## Point defects in crystals that contain oxygen, substitution energy, change in volume per atom and distance to the site's neighbours

For 14 point defects in crystals that contain oxygen I calculated the substitution energy, change in volume per atom and distance to the site's neighbours with PET-OMat-S, using UPET. The results are in the table below.

```
crystal,crystal structure,defect,substitution energy (eV),change in volume (%),mean distance to neighbours (Å)
CdO,zinc blende,"Ag-doped, cell of 32 atoms",2.84,0.074,2.27
MgZnO2,P-4m2,"Ag-doped, cell of 32 atoms",6.09,1.941,2.25
TiO2,P4_2/mnm,"Bi-doped, cell of 24 atoms",6.82,9.610,2.24
Ba2TiSnO6,Fm-3m,"In-doped, cell of 40 atoms",1.50,0.841,2.18
MgGeO3,R-3,"Zn-doped, cell of 40 atoms",2.84,0.315,2.17
Zr4H7O,P-43m,"Sc-doped, cell of 24 atoms",-0.54,-0.352,2.11
Al3In2CuO8,Cm,"Ga-doped, cell of 28 atoms",-0.59,-2.746,2.06
LiSn2SbO6,R3,"Nb-doped, cell of 30 atoms",-2.44,0.018,2.05
SrTiO3,cubic perovskite,"Zn-doped, cell of 40 atoms",8.35,0.887,2.04
SrHfO3,Pnma,"Ta-doped, cell of 40 atoms",2.32,-0.397,2.03
Si2GeSnO8,Immm,"Sb-doped, cell of 48 atoms",0.97,-0.368,1.98
ScAlO3,R32,"Ge-doped, cell of 40 atoms",4.36,0.195,1.96
SiO2,P4_2/mnm,"Pd-doped, cell of 24 atoms",7.45,4.290,1.95
Li2SiO3,Cmc2_1,"Al-doped, cell of 36 atoms",2.13,1.260,1.77
```

- Of all entries, Bi-doped TiO2 has the largest change in volume per atom, at 9.610 %, and Ga-doped Al3In2CuO8 has the smallest, at −2.746 %.
- I see a general tendency for a higher substitution energy to go with a larger change in volume per atom.
- One case against the trend: for Ge-doped ScAlO3 the substitution energy is 4.36 eV and the change in volume per atom is 0.195 %, for Al-doped Li2SiO3 the substitution energy is 2.13 eV and the change in volume per atom is 1.260 %. The higher substitution energy here comes with the smaller change in volume per atom.
- Ag-doped CdO and In-doped Ba2TiSnO6 likewise do not fit. Of the two, Ag-doped CdO has the higher substitution energy, 2.84 eV as opposed to 1.50 eV, yet I get a change in volume per atom of 0.074 % for Ag-doped CdO, which is smaller than the 0.841 % of In-doped Ba2TiSnO6.